We calculate the volume per atom and minimum direct gap of 6 crystals that contain zirconium with MS1 in VASP 6.6.1 and collect the values in the table below. Unlike the other columns, the mean atomic mass follows directly from the formula.

| crystal | structure | mean atomic mass (u) | volume per atom (Å³) | minimum direct gap (eV) |
|---|---|---|---|---|
| Ca2ZrO4 | I4/mmm | 34 | 14.60 | 3.90 |
| ZrO2 | P4_2/nmc | 41 | 11.45 | 4.67 |
| ZrWMoO8 | Cm | 45 | 16.99 | 3.19 |
| Zr2HfGeS8 | C222 | 58 | 24.48 | 1.02 |
| Ba2ZrO4 | I4/mmm | 61 | 17.05 | 3.71 |
| ZrPb2O4 | I4/mmm | 81 | 15.84 | 2.08 |

In most pairs of crystals, the one with the larger minimum direct gap has the smaller volume per atom. Ba2ZrO4 and ZrPb2O4 go against this tendency: Ba2ZrO4 has the larger minimum direct gap (3.71 eV against 2.08 eV), yet its volume per atom is larger (17.05 Å³ against 15.84 Å³). The minimum direct gap ranges from 1.02 eV for Zr2HfGeS8 to 4.67 eV for ZrO2.